Calculated basal-plane Drude plasma energy and lattice parameter a: crystals of space group P4mm that contain ruthenium

The table below collects the basal-plane Drude plasma energy and lattice parameter a for 12 crystals of space group P4mm that contain ruthenium, computed with PBEsol in the unnamed plane-wave code.

```
crystal    basal-plane Drude plasma energy (eV)  a (Å)
Ti2CuRu                                   3.911   3.14
CuRuMo2                                   4.012   3.16
Ta2CuRu                                   4.144   3.19
TaAlCoRu                                  4.282   3.07
TiAlNiRu                                  4.284   3.04
Al3PtRhRu                                 4.559   3.03
Al3NiRhRu                                 4.611   2.97
AlCuIrRu                                  4.806   2.85
Al3NiIrRu                                 4.870   2.98
NbAlRhRu                                  5.019   2.99
NbAlPtRu                                  5.124   2.90
Al3NiCuRu                                 5.551   2.97
```

On the whole, basal-plane Drude plasma energy and lattice parameter a pull in opposite directions, in the sense that crystals whose basal-plane Drude plasma energy is higher mostly have a smaller lattice parameter a. Not every pair fits. With 5.019 eV, NbAlRhRu has a higher basal-plane Drude plasma energy than Al3NiRhRu (4.611 eV), and still its lattice parameter a of 2.99 Å is larger than that of Al3NiRhRu, 2.97 Å. Of all the crystals here, Ta2CuRu gives the largest lattice parameter a, 3.19 Å, and AlCuIrRu the smallest lattice parameter a, 2.85 Å. On average, the 9 crystals that contain aluminium come to a lattice parameter a of 2.98 Å, while the remaining crystals average 3.16 Å.